Gap between filled and empty levels and substitution energy of point defects in crystals that contain oxygen

This table covers 11 point defects in crystals that contain oxygen. The columns give gap between filled and empty levels and substitution energy, calculated with r2SCAN using the unnamed plane-wave code.

| crystal | crystal structure | defect | gap between filled and empty levels (eV) | substitution energy (eV) |
|---|---|---|---|---|
| Al2O3 | R3m | Pb-doped, cell of 35 atoms | 0.198 | 6.935 |
| Zn2GaNO2 | Cmc2_1 | Cd-doped, cell of 36 atoms | 0.169 | 3.945 |
| BaTiO3 | R3m | Mg-doped, cell of 45 atoms | 2.885 | 2.793 |
| HfO2 | Pca2_1 | F-doped, cell of 24 atoms | 0.000 | 2.381 |
| SiGeO4 | Cmmm | Al-doped, cell of 48 atoms | 0.000 | 0.890 |
| Ga3InCu4O8 | P2/m | Zn-doped, cell of 32 atoms | 0.000 | 0.421 |
| SrSiO3 | cubic perovskite | Ca-doped, cell of 40 atoms | 3.902 | -0.367 |
| Ca2SnO4 | Pbam | Si-doped, cell of 28 atoms | 3.375 | -1.785 |
| PbO2 | Pa-3 | Sn-doped, cell of 48 atoms | 0.000 | -2.419 |
| Zn2In2CdO6 | R3m | Mg-doped, cell of 44 atoms | 1.045 | -2.625 |
| SnO2 | P4_2/mnm | Ta-doped, cell of 24 atoms | 0.000 | -2.849 |

Knowing the substitution energy of a crystal here says little about its gap between filled and empty levels.

All defects are treated as neutral. The energies refer to exchange of atoms with the pure elements.